**Ionisation energy, mean nearest-neighbour distance and surface energy of films that contain niobium**

Below are the ionisation energy, mean nearest-neighbour distance and surface energy of 10 films that contain niobium. The values are results of PBEsol calculations carried out with Quantum ESPRESSO.

```
crystal	crystal structure	film	ionisation energy (eV)	mean nearest-neighbour distance (Å)	surface energy (J/m²)
LiNbO2(11-20)	P6_3/mmc	5.8 Å	2.87	1.963	2.4
Nb2AsP(010)	Imm2	3.4 Å	4.92	2.430	2.1
NbCoPb(110)	half-Heusler	10.6 Å	4.34	2.493	2.0
YNbO4(001)	P2_1	15.8 Å	3.57	2.010	1.8
Li2NbSbO6(11-20)	R-3	10.3 Å	7.23	1.924	1.2
ScNbO4(001)	P2/c	5.1 Å	6.90	1.886	1.2
NbCoO4(110)	C2/m	10.8 Å	5.69	1.844	1.0
Nb2O5(100)	Pmmn	9.5 Å	6.32	1.858	0.8
LiNbO3(0001)	R-3	9.4 Å	6.78	1.915	0.3
CsNbF6(11-20)	R-3	8.0 Å	9.59	2.039	0.1
```

The surface energy and the ionisation energy tend to change in opposite directions: crystals with a higher surface energy mostly have a lower ionisation energy. This does not hold for Li2NbSbO6(11-20) and Nb2O5(100): Li2NbSbO6(11-20) has the higher surface energy of the two, 1.2 J/m² compared with 0.8 J/m², while its ionisation energy of 7.23 eV is higher than the 6.32 eV of Nb2O5(100). The highest surface energy in the table is that of LiNbO2(11-20), 2.4 J/m², and the lowest is that of CsNbF6(11-20), 0.1 J/m².